Crystals of space group C2/m that contain nitrogen compared by formation energy, density and volume per atom

Calculations with vdW-DF-cx in SIESTA give the formation energy, density and volume per atom of 15 crystals of space group C2/m that contain nitrogen, collected in the table below.

| crystal | formation energy (eV/atom) | density (g/cm³) | volume per atom (Å³) |
|---|---|---|---|
| Al5InN6 | -1.21 | 5.00 | 9.245 |
| NbNO | -2.03 | 5.02 | 13.561 |
| Sc5InN6 | -1.99 | 5.08 | 11.539 |
| Sc5In2N7 | -1.73 | 5.58 | 11.751 |
| Zr4CN3 | -1.95 | 7.13 | 12.194 |
| TaNO | -2.23 | 8.67 | 13.467 |
| HfNb3N4 | -1.50 | 9.64 | 11.053 |
| HfTiN2 | -2.08 | 9.98 | 10.583 |
| Zr2Hf2CN3 | -1.95 | 10.28 | 11.987 |
| HfMo3N4 | -1.09 | 10.45 | 10.375 |
| HfRu3N4 | -0.37 | 10.88 | 10.257 |
| HfMoN2 | -1.45 | 11.77 | 10.669 |
| Hf4CN3 | -1.93 | 13.52 | 11.792 |
| HfTa3N4 | -1.45 | 14.67 | 11.000 |
| HfW3N4 | -0.92 | 15.61 | 10.453 |

Looking at volume per atom alone, NbNO leads with 13.561 Å³, and Al5InN6 trails with 9.245 Å³. As a rule, the formation energy falls as the volume per atom rises in this table. The tendency has exceptions, among them Sc5In2N7 and HfTiN2. Although the volume per atom of Sc5In2N7 is larger, at 11.751 Å³ against 10.583 Å³, its formation energy is higher: -1.73 eV/atom against -2.08 eV/atom. Although HfTiN2 and HfW3N4 share nearly the same volume per atom (10.583 Å³ and 10.453 Å³), they differ clearly in formation energy, with -2.08 eV/atom and -0.92 eV/atom.